## Calculated density of states near the Fermi level, volume per atom, density and Fermi velocity of crystals that contain platinum

Below are 19 crystals that contain platinum with their density of states near the Fermi level, volume per atom, density and Fermi velocity. All values were calculated with PBE using the unnamed code.

```
crystal,structure,DOS within 0.2 eV of the Fermi level (states/eV per atom),volume per atom (Å³),density (g/cm³),mean Fermi velocity (×10⁵ m/s)
Cu2Pt,I4/mmm,0.4,13.2,13.499,7.7
CoNiPdPt,Pmmm,1.4,13.4,12.990,2.7
CoPt,R-3m,1.1,13.6,15.456,3.9
LiZnPt2,P4/mmm,0.2,13.7,13.994,8.0
MnCoPdPt,Pmmm,1.1,13.9,12.382,3.0
FePt,R-3m,0.8,14.1,14.758,4.3
PtRu2,I4/mmm,0.9,14.4,15.270,5.3
NiPtSi,half-Heusler,0.6,14.8,10.566,6.4
MnCuAuPt,Pmm2,0.3,15.0,14.133,7.5
Pt2SiGe,P4/mmm,0.5,15.4,13.218,7.4
Mg2PdPt,C2/m,0.4,16.6,8.736,7.3
Pt2SiGe,Pmm2,0.5,17.4,11.721,5.6
ScPt,CsCl type,0.6,18.0,11.075,6.9
In2PdPt,C2/m,0.4,18.8,11.750,8.0
NiPtSn2,P-3m1,0.5,19.2,10.615,8.0
PtSn,NiAs type,0.4,20.9,12.476,9.4
LaZnGaPt,R3m,0.6,21.9,8.904,3.9
PtTeSe,P3m1,0.3,23.6,9.407,4.8
BaZnGaPt,R3m,0.5,25.0,7.763,5.3
```

The tendency is clear but not strict: a larger volume per atom usually means a lower density. PtSn and NiPtSi do not fit. The volume per atom is larger for PtSn (20.9 Å³ against 14.8 Å³), while the density of PtSn is higher (12.476 g/cm³ against 10.566 g/cm³). Heavier atoms on average (157 u for PtSn, 94 u for NiPtSi) make PtSn the denser of the two, even though each of its atoms takes up more room. Density ranges from 7.763 g/cm³ for BaZnGaPt to 15.456 g/cm³ for CoPt. The volume per atom hardly separates NiPtSi (14.8 Å³) from MnCuAuPt (15.0 Å³). Their density does: 10.566 g/cm³ against 14.133 g/cm³. The 3 crystals that contain zinc have a mean density of 10.220 g/cm³, the others one of 12.378 g/cm³.